# Calculated volume per atom, density, effective electron mass and band gap for crystals that contain oxygen

Calculations with MS-PBEl, performed in VASP, provide the volume per atom, density, effective electron mass and band gap of the 13 crystals that contain oxygen tabulated below.

<table>
<tr><th>crystal</th><th>structure</th><th>volume per atom (Å³)</th><th>density (g/cm³)</th><th>electron mass (mₑ)</th><th>band gap (eV)</th></tr>
<tr><td>BaZrO3</td><td>cubic perovskite</td><td>15.093</td><td>6.085</td><td>0.52</td><td>3.5</td></tr>
<tr><td>Sc2TaNbO8</td><td>Immm</td><td>12.153</td><td>5.599</td><td>0.97</td><td>2.5</td></tr>
<tr><td>Ba2ZrTiO6</td><td>P4/mmm</td><td>14.091</td><td>6.007</td><td>0.75</td><td>2.1</td></tr>
<tr><td>BaTiO3</td><td>P4mm</td><td>13.107</td><td>5.909</td><td>0.66</td><td>2.1</td></tr>
<tr><td>Ba2ZrTiO6</td><td>P4mm</td><td>14.098</td><td>6.004</td><td>0.74</td><td>2.1</td></tr>
<tr><td>NaSr2AuO4</td><td>P4/mmm</td><td>15.284</td><td>6.236</td><td>0.66</td><td>1.9</td></tr>
<tr><td>Sr2CuAuO4</td><td>C2/m</td><td>15.616</td><td>6.643</td><td>1.60</td><td>1.4</td></tr>
<tr><td>MgZn4O5</td><td>I-4m2</td><td>12.215</td><td>4.973</td><td>0.20</td><td>1.2</td></tr>
<tr><td>MgVO2</td><td>C2/m</td><td>9.813</td><td>4.537</td><td>0.39</td><td>1.2</td></tr>
<tr><td>CeSnO4</td><td>P4/nmm</td><td>12.340</td><td>7.240</td><td>0.31</td><td>1.0</td></tr>
<tr><td>CaInAsO</td><td>P6_3mc</td><td>22.020</td><td>4.634</td><td>0.13</td><td>1.0</td></tr>
<tr><td>CeSnO4</td><td>P4/mmm</td><td>12.405</td><td>7.202</td><td>0.30</td><td>1.0</td></tr>
<tr><td>AgSnBO4</td><td>I-4</td><td>13.770</td><td>5.192</td><td>0.32</td><td>0.8</td></tr>
</table>

In general, the effective electron mass is larger where the band gap is larger. Against this tendency, BaZrO3 has a larger band gap than Sr2CuAuO4 (3.5 eV and 1.4 eV) but a smaller effective electron mass (0.52 mₑ and 1.60 mₑ). The comparison between MgZn4O5 and AgSnBO4 yields an additional exception, since MgZn4O5 combines the larger band gap (1.2 eV versus 0.8 eV) with an effective electron mass that is smaller than that of AgSnBO4 (0.20 mₑ versus 0.32 mₑ). Averaged over the 3 crystals that contain zirconium, the band gap is 2.6 eV. The average for the other crystals is 1.4 eV.

Calculations of this kind do not show whether all of these crystals can be made. Some of them exist only on paper.